Below are shear modulus and lattice parameter a for 14 crystals with the cubic perovskite structure. The values come from r2SCAN+rVV10 calculations run in VASP 6.6.1. No calculation went into the mean atomic mass. It is taken from the formula.

```
crystal  shear modulus (GPa)  a (Å)  mean atomic mass (u)
KTaS3                     49   4.83                  63.2
RbNbO3                   130   4.03                  45.3
KNbO3                    128   3.99                  36.0
KNiF3                     46   3.99                  31.0
KMgF3                     55   3.95                  24.1
KTaSe3                    37   5.07                  91.4
KCdF3                     24   4.38                  41.7
KCoF3                     24   4.02                  31.0
SrCrO3                   112   3.81                  37.5
SrMnO3                   129   3.79                  38.1
KCdCl3                    15   5.16                  51.6
CsCdCl3                   18   5.22                  70.3
BaZrO3                   104   4.20                  55.3
KTaO3                    137   3.99                  53.6
```

Of all entries, KTaO3 shows the highest shear modulus (137 GPa) and KCdCl3 the lowest (15 GPa). As a rule, where the shear modulus is higher, the lattice parameter a is smaller.

The tendency does not always hold. For RbNbO3, the shear modulus is higher than for KMgF3 (130 GPa against 55 GPa), and still its lattice parameter a is larger (4.03 Å against 3.95 Å). Averaged over the 6 crystals that contain oxygen, the shear modulus comes to 123 GPa. Over the others it comes to 34 GPa. Only one element changes in the series KTaO3 137 GPa, KTaS3 49 GPa, KTaSe3 37 GPa. The shear modulus falls at every step down the group.